For 13 crystals that contain aluminium, the longitudinal speed of sound, density, shear modulus and bulk modulus given below were calculated with PET-OMAD-S, using UPET.

```
crystal             longitudinal speed of sound (km/s)  density (g/cm³)  shear modulus (GPa)  bulk modulus (GPa)
InAlSb2 (P3m1)                                     3.9             5.04                   22               46.08
AlGaIn2As4 (Cm)                                    4.4             5.10                   29               58.78
Al6Cu2Ag (P2/m)                                    5.6             4.33                   36               86.90
TiAl (P-3m1)                                       6.6             3.79                   57               90.96
AlGa2InAs2N2 (Cm)                                  5.4             5.47                   46               97.21
Al3InAs2N2 (P-4m2)                                 5.8             4.70                   39              108.38
LiAlW2O8 (P2)                                      5.6             7.15                   64              141.91
Al2Ga4PN5 (P3m1)                                   7.3             4.91                   81              157.19
Sc2AlN3 (Cmc2_1)                                   8.5             3.64                   72              163.94
Al3GaB2N6 (Cm)                                     9.0             3.63                   92              168.72
Y2ScAlGaIn3N8 (Cm)                                 6.7             6.77                   92              178.46
Al2W5Mo (P-4m2)                                    5.3            14.64                  130              244.45
AlB2N3 (Cmc2_1)                                   12.6             3.50                  201              289.80
```

- A higher density tends to accompany a lower longitudinal speed of sound, though not in every case.
- Contrary to this tendency, the longitudinal speed of sound of LiAlW2O8 (5.6 km/s) is higher than that of InAlSb2 (3.9 km/s), even though the density of LiAlW2O8 (7.15 g/cm³) is higher than that of InAlSb2 (5.04 g/cm³).
- The highest and lowest values of the longitudinal speed of sound are those of AlB2N3 (12.6 km/s) and InAlSb2 (3.9 km/s).
- The 7 crystals that contain nitrogen have a mean longitudinal speed of sound of 7.9 km/s, the others a mean of 5.2 km/s.